## Crystals of two elements: shear modulus and elastic constant C11

This table holds calculated shear modulus and elastic constant C11 for 14 crystals of two elements. The method is PET-MAD-S 1.6, and the program is UPET.

| crystal | structure | shear modulus (GPa) | C11 (GPa) |
|---|---|---|---|
| ReO3 | ReO3 type | 131 | 619 |
| ZnS | zinc blende | 34 | 103 |
| SiO2 | I4_1/amd | 166 | 497 |
| GaAs | rock salt | 35 | 166 |
| HfIr3 | Cu3Au type | 180 | 428 |
| Th2Zn | I4/mcm | 26 | 100 |
| YS | rock salt | 42 | 225 |
| Li3Ag | Fm-3m | 8 | 28 |
| CaCl2 | fluorite | 15 | 99 |
| Al2Pd | antifluorite | 30 | 154 |
| Sn4Pb | I-4m2 | 16 | 63 |
| GeSe | rock salt | 37 | 155 |
| NbN | rock salt | 74 | 561 |
| Si7Pb | I-42m | 45 | 120 |

Crystals with a higher shear modulus mostly have a higher elastic constant C11 too. GaAs and Si7Pb are one counterexample. The shear modulus of Si7Pb (45 GPa) is higher than that of GaAs (35 GPa), but the elastic constant C11 of Si7Pb (120 GPa) is lower than that of GaAs (166 GPa). The shear modulus ranges from 8 GPa for Li3Ag up to 180 GPa for HfIr3.